Calculated ionisation energy, mean nearest-neighbour distance and band gap for films with (11-20) faces

The table below lists 9 films with (11-20) faces with their ionisation energy, mean nearest-neighbour distance and band gap, all of them calculated with PBEsol+D3 in SIESTA 5.4.2.

```
crystal          crystal structure   film  ionisation energy (eV)  mean nearest-neighbour distance (Å)  band gap (eV)
LaAuO2(11-20)                 R-3m  5.8 Å                    3.63                               2.0726          2.091
GaInSb2(11-20)                P3m1  9.1 Å                    4.68                               2.6939          0.971
MgGeN2(11-20)                 P3m1  6.4 Å                    4.92                               1.8640          1.040
CdTe(11-20)               wurtzite  9.2 Å                    5.35                               2.7661          1.882
InN(11-20)                wurtzite  9.0 Å                    5.39                               2.1310          0.508
Zn3Te2Se(11-20)               P3m1  8.5 Å                    5.43                               2.5197          1.941
MgZnSe2(11-20)                 R3m  6.1 Å                    5.72                               2.4519          2.463
CdO(11-20)                wurtzite  7.2 Å                    6.01                               2.1417          0.794
CdS(11-20)                wurtzite  8.3 Å                    6.08                               2.4710          2.075
```

Knowing the band gap of a crystal here doesn't tell you much about its mean nearest-neighbour distance, since the two aren't related in any obvious way. If you run down the column, MgZnSe2(11-20) has the largest band gap at 2.463 eV, and InN(11-20) has the smallest at 0.508 eV.